Crystals that contain scandium: density, formation energy and mean nearest-neighbour distance

The density, formation energy and mean nearest-neighbour distance tabulated here were calculated for 18 crystals that contain scandium. The calculations used PBEsol and were run in GPAW. The mean atomic mass listed here requires no calculation beyond averaging the atomic masses in the formula.

| crystal | structure | density (g/cm³) | formation energy (eV/atom) | mean atomic mass (u) | mean nearest-neighbour distance (Å) |
|---|---|---|---|---|---|
| ScTiBi2O6 | R3 | 7.951 | -2.25 | 60.7 | 2.077 |
| CaSc2Sn2 | P4mm | 3.597 | -0.29 | 73.5 | 2.875 |
| LuScS3 | Pnma | 5.108 | -1.92 | 63.2 | 2.564 |
| YScO3 | Cm | 4.576 | -3.52 | 36.4 | 2.093 |
| ScCdSn | P-62m | 6.861 | -0.36 | 92.0 | 2.858 |
| Sc3Cd2AgSn3 | Amm2 | 7.011 | -0.42 | 91.5 | 2.834 |
| Sc2Zn2CdPt | Amm2 | 8.451 | -0.56 | 88.0 | 2.683 |
| ScGaN2 | P3m1 | 4.572 | -1.08 | 35.7 | 2.005 |
| YSc3In2P6 | C2/m | 4.471 | -0.95 | 53.3 | 2.665 |
| NaMg4Sc | F-43m | 1.858 | 0.13 | 27.5 | 3.123 |
| Sc4Ag3Rh | Im-3m | 6.823 | -0.45 | 75.8 | 2.883 |
| LaYSc2O6 | R3 | 4.817 | -3.46 | 41.4 | 2.135 |
| Sc2GaInS6 | P-6m2 | 3.584 | -1.13 | 46.7 | 2.487 |
| ScGaGeTe4 | I-4m2 | 6.069 | -0.41 | 99.7 | 2.858 |
| Sc2NiSnO6 | P-6m2 | 5.185 | -2.31 | 36.3 | 1.972 |
| Lu2Mg3Sc | P-3m1 | 5.382 | -0.02 | 78.0 | 3.131 |
| ScAlSi | P-6m2 | 3.185 | -0.49 | 33.3 | 2.568 |
| YScAlInN4 | P2/m | 5.978 | -1.17 | 41.5 | 2.195 |

Of the crystals listed, Lu2Mg3Sc has the largest mean nearest-neighbour distance, at 3.131 Å, and Sc2NiSnO6 the smallest mean nearest-neighbour distance, at 1.972 Å. Taken as a whole, the table suggests that a higher formation energy usually accompanies a larger mean nearest-neighbour distance.

An exception is LuScS3 compared with ScGaN2: although the mean nearest-neighbour distance of LuScS3 is larger (2.564 Å against 2.005 Å), its formation energy is lower (-1.92 eV/atom against -1.08 eV/atom). The comparison of Sc4Ag3Rh with ScCdSn gives a further counter-example. The mean nearest-neighbour distance of Sc4Ag3Rh is larger (2.883 Å versus 2.858 Å), yet its formation energy is lower, at -0.45 eV/atom as opposed to -0.36 eV/atom.

It should be borne in mind that some of these crystals exist only on paper, as calculations such as these cannot establish whether each can be made.